The volume per atom, shear modulus and Debye temperature of crystals of three elements

Listed below are the volume per atom, shear modulus and Debye temperature of 13 crystals of three elements, each of them calculated at the PET-OMAD-S level with UPET 0.3.1.

```
crystal   structure  volume per atom (Å³)  shear modulus (GPa)  elastic Debye temperature (K)
NbV2B6         R-3m                 8.210                201.7                            956
YZrB4          Pmmm                10.885                179.2                            828
Sc3GaN4        Cmmm                10.744                132.7                            767
Zr3MoC4        C2/m                11.930                152.3                            661
B2SbAs        P-4m2                15.645                 83.1                            498
MgSnN2          R3m                14.063                 56.1                            459
Hf2SiGe3         C2                16.904                 82.9                            372
Pt4Si3Ge     Pmc2_1                15.190                 60.4                            294
YVS4       I4_1/amd                23.357                 17.5                            276
Cd2PdPt        C2/m                16.817                 45.6                            245
Cd2SeS       Pmn2_1                26.381                 15.2                            191
Ag3RhSn4       P2/m                21.398                 20.2                            184
Cd2HgTe3       P3m1                34.386                 12.0                            140
```

On the whole, crystals with a higher Debye temperature tend to have a smaller volume per atom, although the tendency is not without exceptions. The comparison between YZrB4 and Sc3GaN4 does not fit this picture. The Debye temperature of YZrB4 is 828 K, higher than the 767 K of Sc3GaN4, but the volume per atom of YZrB4 is larger, at 10.885 Å³ compared with 10.744 Å³. Taken as a group, the 3 crystals that contain cadmium show a mean volume per atom of 25.861 Å³, compared with 14.833 Å³ for the others. Within this set, Cd2HgTe3 has the largest volume per atom, at 34.386 Å³, whereas NbV2B6 has the smallest volume per atom, at 8.210 Å³.